Computed effective hole mass and formation energy for a set of crystals that contain mercury

Calculations with LDA in CP2K provided the effective hole mass and formation energy of 14 crystals that contain mercury, which are presented in the following table. It should be added that the mean atomic mass follows from the formula alone and is not an outcome of the calculations.

```
crystal      structure  mean atomic mass (u)  hole mass (mₑ)  formation energy (eV/atom)
HgSe            P3_121                139.78             0.8                     -0.1392
Mg3HgS4          P-4m2                 50.22             0.6                     -1.1373
Zn5HgS6           P3m1                 59.99             0.5                     -0.8103
Mg3HgSe2S2        P3m1                 61.95             0.3                     -1.0124
Zn2CdHgS4           Pm                 71.50             0.2                     -0.6721
MgCdHgS3          P3m1                 72.25             0.2                     -0.7892
Zn4HgTe5           R3m                110.01             0.2                     -0.3537
Zn2CdHgSeS3         Pm                 77.36             0.2                     -0.6118
ZnHgS2            P3m1                 82.52             0.1                     -0.5692
MgCd2HgSe4       I-42m                 95.70             0.1                     -0.5994
Zn2CdHgTe4        P3m1                119.27             0.1                     -0.3144
ZnCd2HgTe4          Pm                125.15             0.1                     -0.3093
Cd5HgTe6            Cm                127.35             0.1                     -0.3321
ZnCdHgTe3         Imm2                126.86             0.1                     -0.3016
```

In the majority of cases, the crystals of higher mean atomic mass are also those of higher formation energy. One departure from the trend concerns Cd5HgTe6 and ZnCd2HgTe4. With 127.35 u against 125.15 u, Cd5HgTe6 has the higher mean atomic mass, but its formation energy (-0.3321 eV/atom) is lower than that of ZnCd2HgTe4 (-0.3093 eV/atom). The formation energy ranges from -1.1373 eV/atom for Mg3HgS4 to -0.1392 eV/atom for HgSe. Averaged over the 7 crystals that contain sulfur, the formation energy is -0.8003 eV/atom. The remaining crystals average -0.3357 eV/atom.